We calculated the minimum optical phonon frequency and static permittivity of 7 crystals that contain magnesium with PBE, running the calculations in VASP 6.6.1. The table gathers the results.

```
crystal                    min. optical phonon at Γ (cm⁻¹)  static relative permittivity
CsMgF3 (cubic perovskite)                           144.34                          8.12
Mg2Se3C2O3 (C2)                                      35.07                          7.92
MgSi2SnO7 (C2)                                      106.58                          9.94
MgCdS2 (R-3m)                                       106.71                         25.06
MgAl2S4 (spinel)                                    133.02                         10.72
MgF2 (Pbcn)                                         142.62                          5.75
MgZnSeS (Pmm2)                                       82.41                          8.52
```

Scanning the static permittivity column, you will find the largest value for MgCdS2, at 25.06, and the smallest for MgF2, at 5.75. For static permittivity and minimum optical phonon frequency, this table shows no clear relation.